Computed elastic constant C13, longitudinal speed of sound and minimum optical phonon frequency across crystals of space group P3m1

Using UPET 0.3.1 and PET-OMat-S, we calculated the elastic constant C13, longitudinal speed of sound and minimum optical phonon frequency of 18 crystals of space group P3m1, and the table that follows lists them for each crystal.

```
crystal     C13 (GPa)  longitudinal speed of sound (km/s)  min. optical phonon at Γ (cm⁻¹)
Hg6Te3Se2S       23.7                               2.709                             14.5
Mg4Hg2SeS5       36.5                               4.229                             17.9
TiNbCo8W2       129.3                               5.540                             27.8
Ga2BiAs          20.0                               3.320                             31.8
Zn4Te2SeS        27.5                               4.002                             34.0
Ta3MoN2         205.1                               4.929                             39.1
LaZnAuSb2        33.7                               3.301                             51.8
AlGaBAs3         39.4                               5.494                             58.7
AgRhIr2         123.2                               4.475                             63.2
Y3Sc2InN6        81.2                               7.268                             69.0
AlGeP            32.5                               6.364                             71.1
TiCuAg           67.1                               4.361                             73.9
InB2AsP2         83.9                               5.960                             74.6
TaNbCrN3        218.3                               6.359                             86.4
VMoAs2          132.7                               6.013                            101.0
HfWC            135.7                               4.940                            119.2
NbVN            156.1                               6.951                            152.5
GaAlN2           80.8                               8.523                            183.9
```

There is a general tendency in the table for the longitudinal speed of sound to increase as the minimum optical phonon frequency increases. Not every pair follows the trend. Compare HfWC and Y3Sc2InN6: the minimum optical phonon frequency is 119.2 cm⁻¹ for HfWC and 69.0 cm⁻¹ for Y3Sc2InN6, while the longitudinal speed of sound is 4.940 km/s and 7.268 km/s, so here the longitudinal speed of sound is lower for the crystal whose minimum optical phonon frequency is higher. For the 3 crystals in the table that contain selenium, the minimum optical phonon frequency averages 22.1 cm⁻¹. The other crystals have a mean minimum optical phonon frequency of 80.3 cm⁻¹. Whether all of these crystals can be made is not something these calculations reveal, and some exist only on paper.